The following 8 point defects in crystals that contain strontium were calculated with r2SCAN in the unnamed plane-wave code, and the table reports their change in volume per atom, maximum atomic spin moment and distance to the site's neighbours.

| crystal | crystal structure | defect | change in volume (%) | max. spin moment of an atom (μB) | mean distance to neighbours (Å) |
|---|---|---|---|---|---|
| SrNi4O8 | R-3m | 25% Co | -3.545 | 0.366 | 1.885 |
| SrBi2O6 | P-31m | Ge-doped, cell of 27 atoms | -3.378 | 0.154 | 1.903 |
| SrCl2 | fluorite | Lu-doped, cell of 48 atoms | -1.350 | 0.416 | 2.880 |
| SrLu2O4 | Cmcm | In-doped, cell of 28 atoms | 0.145 | 0.190 | 2.612 |
| SrWO4 | I4_1/a | N-doped, cell of 24 atoms | 0.813 | 0.551 | 1.854 |
| SrZrO3 | Pnma | 4.17% P | 3.294 | 0.485 | 2.469 |
| Sr2Hf3O8 | C2/m | P-doped, cell of 26 atoms | 3.499 | 0.533 | 2.587 |
| SrSnO3 | Imma | 4.17% P | 3.823 | 0.464 | 2.364 |

The largest change in volume per atom in the table belongs to SrSnO3 with 4.17% P (3.823 %), and the smallest to SrNi4O8 with 25% Co (-3.545 %). In general, the maximum atomic spin moment rises with the change in volume per atom, though not in every case. SrSnO3 with 4.17% P and N-doped SrWO4 run counter to this tendency. SrSnO3 with 4.17% P has the larger change in volume per atom of the two, 3.823 % against 0.813 %, but a smaller maximum atomic spin moment, 0.464 μB against 0.551 μB.